All entries in the table below, the outward shift of the neighbours, gap between filled and empty levels and maximum shift of a host atom of 8 point defects in crystals that contain aluminium, are results of calculations with r2SCAN performed in the unnamed code.

```
crystal,crystal structure,defect,mean outward shift of neighbours (Å),gap between filled and empty levels (eV),max. shift of a host atom (Å)
Al2PN,P3m1,"N-on-P antisite, cell of 72 atoms",-0.301,0.0,0.359
Mg2Al3GaO8,R-3m,"Al-on-Mg antisite, cell of 28 atoms",-0.133,0.0,0.178
Al3SbAs2,P3m1,"Al vacancy (next to 3 As and 1 Sb), cell of 53 atoms",-0.182,0.0,0.523
Al2O3,R3m,"Al vacancy (5-fold site), cell of 34 atoms",0.056,0.0,0.263
AlInP2,P3m1,"Al-on-P antisite (next to 4 Al), cell of 32 atoms",0.160,0.0,0.165
Al3Ga4Sb7,R3m,"Ga-on-Sb antisite (site 7 of 7), cell of 42 atoms",-0.164,0.0,0.194
Al6SbAs5,P3m1,"As-on-Al antisite (site 4 of 6), cell of 48 atoms",0.131,0.2,0.133
GaAlP2,I-42d,"Ga-on-Al antisite, cell of 32 atoms",-0.002,1.9,0.004
```

The outward shift of the neighbours spans a range from −0.301 Å for the N-on-P antisite in Al2PN to 0.160 Å for the Al-on-P antisite in AlInP2. On the whole, the maximum shift of a host atom is smaller in crystals whose outward shift of the neighbours is larger, although not in every case. The tendency breaks down for the Al vacancy in Al2O3 and the Al-on-Mg antisite in Mg2Al3GaO8: the Al vacancy in Al2O3 has the larger outward shift of the neighbours of the two (0.056 Å against −0.133 Å), yet its maximum shift of a host atom (0.263 Å) is larger than that of the Al-on-Mg antisite in Mg2Al3GaO8 (0.178 Å).